For this part of the report we calculated the density of states near the Fermi level and work function of 14 films that contain tin using PBE in GPAW, and the results are collected in the table. For the crystal structures we relied on a previous relaxation done with PBEsol.

| crystal | crystal structure | film | DOS within 0.2 eV of the Fermi level (states/eV per atom) | work function (eV) |
|---|---|---|---|---|
| Al2Sn(100) | – | 9 Å, Al at the surface | 0.51 | 4.10 |
| SiSn(11-20) | NiAs type | 7.6 Å | 0.53 | 4.45 |
| AlCu4Ag2Sn(100) | – | 9 Å, Al at the surface | 0.37 | 4.60 |
| Li2AgSn2(001) | I4_1/amd | 14.9 Å | 0.42 | 3.82 |
| Li2CdGe2Sn(11-20) | R3m | 8.9 Å | 0.21 | 3.93 |
| VGeSn(010) | Fdd2 | 4.5 Å | 0.78 | 4.32 |
| CdAuSn2(10-10) | P-3m1 | 7.8 Å | 0.37 | 4.12 |
| In3Sn(010) | Cm | 5.5 Å | 0.71 | 4.06 |
| NaSnS2(11-20) | R-3m | 3.8 Å | 0.57 | 4.29 |
| NiCuAgSn(100) | Pmn2_1 | 8.7 Å | 0.47 | 4.53 |
| In3Au2Sn(11-20) | R3m | 7.0 Å | 0.48 | 4.12 |
| CuSn(11-20) | NiAs type | 4.1 Å | 0.53 | 4.48 |
| PdSn(001) | Pnma | 12.6 Å | 0.46 | 4.19 |
| Hf3Rh2Sn5(11-20) | – | 8 Å, Rh at the surface | 0.59 | 4.22 |

We looked for a link between the work function and the density of states near the Fermi level, but in this table there is no clear one. The work function ranges from 3.82 eV for Li2AgSn2(001) up to 4.60 eV for AlCu4Ag2Sn(100).